This table covers 10 films that contain germanium. For each crystal it gives the work function and density of states near the Fermi level. The values come from calculations with LDA, run in SIESTA 5.4.2. All structures had already been relaxed with PBEsol. This is a different method from the one used for the values.

| crystal | crystal structure | film | work function (eV) | DOS within 0.2 eV of the Fermi level (states/eV per atom) |
|---|---|---|---|---|
| AuGe2SbTe5(11-20) | P3m1 | 8.5 Å | 4.786 | 0.374 |
| W2Si3Ge(010) | Amm2 | 4.6 Å | 4.696 | 0.836 |
| ScGe(001) | Cmcm | 9.3 Å | 3.708 | 0.503 |
| Li2ZnGe(110) | F-43m | 6.5 Å | 3.822 | 0.343 |
| NbGe2(0001) | P6_222 | 11.3 Å | 4.323 | 0.771 |
| PdPtSiGe(010) | P2_1/m | 3.6 Å | 4.927 | 0.659 |
| Ni4SiGe(100) | Pmn2_1 | 7.5 Å | 5.050 | 0.666 |
| Si2GeC(11-20) | R3m | 5.0 Å | 4.944 | 0.300 |
| HfTa2Si4Ge2(001) | – | 13 Å, Si at the surface | 4.304 | 0.490 |
| NbWGe4(110) | C2/m | 9.3 Å | 4.891 | 0.548 |

The largest work function belongs to Ni4SiGe(100). The smallest work function belongs to ScGe(001). No clear link between the density of states near the Fermi level and the work function appears in this table.